This table collects calculated mean nearest-neighbour distance, work function and density of states near the Fermi level for 13 films that contain tantalum, obtained with PBE in VASP.

<table>
<tr><th>crystal</th><th>crystal structure</th><th>film</th><th>mean nearest-neighbour distance (Å)</th><th>work function (eV)</th><th>DOS within 0.2 eV of the Fermi level (states/eV per atom)</th></tr>
<tr><td>TaVO4(010)</td><td>Cmmm</td><td>6.7 Å</td><td>1.9448</td><td>4.635</td><td>0.5</td></tr>
<tr><td>TaSiC2(11-20)</td><td>R3m</td><td>8.0 Å</td><td>1.9126</td><td>4.108</td><td>0.2</td></tr>
<tr><td>HfTa2C3(001)</td><td>–</td><td>10 Å, Ta at the surface</td><td>2.2125</td><td>4.293</td><td>0.4</td></tr>
<tr><td>TaPO(010)</td><td>P2_1/c</td><td>11.4 Å</td><td>2.0760</td><td>4.566</td><td>0.3</td></tr>
<tr><td>TaNbMo2(010)</td><td>–</td><td>9 Å, Nb at the surface</td><td>2.7341</td><td>4.522</td><td>0.8</td></tr>
<tr><td>TiTa(110)</td><td>CsCl type</td><td>9.3 Å</td><td>2.7237</td><td>4.507</td><td>1.7</td></tr>
<tr><td>Hf2Ta5B7(110)</td><td>–</td><td>11 Å, Hf at the surface</td><td>2.2834</td><td>3.656</td><td>0.4</td></tr>
<tr><td>TaAl3(100)</td><td>I4/mmm</td><td>3.9 Å</td><td>2.6817</td><td>4.269</td><td>1.0</td></tr>
<tr><td>TaN(10-10)</td><td>–</td><td>8 Å, Ta at the surface</td><td>2.0935</td><td>4.321</td><td>0.4</td></tr>
<tr><td>Ta2Ni(101)</td><td>I4/mcm</td><td>9.6 Å</td><td>2.5426</td><td>4.255</td><td>1.1</td></tr>
<tr><td>ZrTaB2(10-10)</td><td>R-3m</td><td>5.8 Å</td><td>2.1183</td><td>4.237</td><td>0.7</td></tr>
<tr><td>ZrTaC2(10-10)</td><td>R-3m</td><td>3.7 Å</td><td>2.1341</td><td>3.162</td><td>0.4</td></tr>
<tr><td>Ti2Ta(11-20)</td><td>–</td><td>9 Å, Ta at the surface</td><td>2.7647</td><td>3.795</td><td>1.6</td></tr>
</table>

Most crystals with a higher density of states near the Fermi level also show a larger mean nearest-neighbour distance, although the pattern is not strict. The tendency does not hold for ZrTaB2(10-10) and Hf2Ta5B7(110). With 0.7 states/eV per atom against 0.4 states/eV per atom, ZrTaB2(10-10) leads in density of states near the Fermi level, while its mean nearest-neighbour distance of 2.1183 Å is smaller than the 2.2834 Å of Hf2Ta5B7(110). Of all entries, Ti2Ta(11-20) has the largest mean nearest-neighbour distance, 2.7647 Å, and TaSiC2(11-20) the smallest, 1.9126 Å.